Elastic constant C44, band gap and transverse speed of sound in crystals that contain cadmium

What follows is a table of elastic constant C44, band gap and transverse speed of sound for 10 crystals that contain cadmium, all of it calculated with PBEsol in the unnamed code.

```
crystal,structure,C44 (GPa),band gap (eV),transverse speed of sound (km/s)
MgCdTe2,P-3m1,10.3,0.00,1.51
SrCd,CsCl type,23.1,0.00,1.83
CdGeSe2,P4/mmm,24.9,0.00,2.33
SrCdSi,P-6m2,25.2,0.00,2.50
InCd2N,R-3m,26.9,0.00,1.82
Zn3CdO4,P-4m2,43.7,0.19,2.25
BeCd5Te4Se2,P3m1,13.2,0.25,1.65
Cd5HgTe6,P3m1,11.4,0.28,1.49
BeCdSi2As4,I-4,54.7,1.05,3.01
Mg2BeCd2Te5,R3m,11.8,1.42,1.69
```

Crystals with a higher elastic constant C44 mostly turn out to have a higher transverse speed of sound as well. The rule does not hold for InCd2N compared with CdGeSe2. Its elastic constant C44 is higher (26.9 GPa versus 24.9 GPa), but its transverse speed of sound is lower (1.82 km/s versus 2.33 km/s). BeCdSi2As4 has the highest transverse speed of sound here (3.01 km/s), while Cd5HgTe6 sits at the other end with 1.49 km/s.